## Calculated minimum direct gap, ionisation energy and electron affinity of films that contain oxygen

Below are the minimum direct gap, ionisation energy and electron affinity of 15 films that contain oxygen, as calculated using PBE0@PBE in GPAW 26.7.0. Structural relaxation was carried out separately, with r2SCAN, prior to these calculations.

| crystal | crystal structure | film | minimum direct gap (eV) | ionisation energy (eV) | electron affinity (eV) |
|---|---|---|---|---|---|
| In2O3(010) | Pbcn | 11.0 Å | 2.33 | 8.050 | 5.7 |
| NaIO4(001) | I4_1/a | 5.9 Å | 5.40 | 9.921 | 4.5 |
| AgReO4(001) | I4_1/a | 5.8 Å | 4.65 | 8.845 | 4.3 |
| TaNO(001) | P2_1/c | 7.7 Å | 4.01 | 7.946 | 4.1 |
| SiO2(0001) | P3_221 | 7.3 Å | 6.45 | 10.208 | 3.8 |
| Ge2N2O(110) | Cmc2_1 | 4.9 Å | 4.31 | 7.874 | 3.8 |
| Ta2O5(010) | Cmmm | 13.0 Å | 4.51 | 7.214 | 3.7 |
| HfSnO4(001) | P2_1/c | 10.7 Å | 4.90 | 8.358 | 3.5 |
| NaNO2(010) | Imm2 | 5.4 Å | 5.28 | 8.059 | 2.8 |
| YNbO4(001) | P2/c | 10.5 Å | 6.32 | 8.758 | 2.5 |
| Ba2YTaO6(110) | Fm-3m | 6.0 Å | 4.34 | 6.518 | 2.2 |
| LaTaO4(010) | P2/c | 11.3 Å | 6.81 | 8.280 | 1.5 |
| RbBrO3(11-20) | R3m | 6.1 Å | 6.85 | 8.082 | 1.2 |
| Cs2O(11-20) | R-3m | 6.2 Å | 2.78 | 3.786 | 1.0 |
| Rb2CO3(10-11) | P6_3/mcm | 6.1 Å | 4.50 | 4.930 | 0.4 |

A larger minimum direct gap tends to go with a higher ionisation energy, although not in every case. This does not hold for every pair. Rb2CO3(10-11) has the larger minimum direct gap (4.50 eV against 2.33 eV for In2O3(010)), yet its ionisation energy is lower: 4.930 eV against 8.050 eV. At the top of the range for minimum direct gap is RbBrO3(11-20), with 6.85 eV. At the bottom is In2O3(010), with 2.33 eV.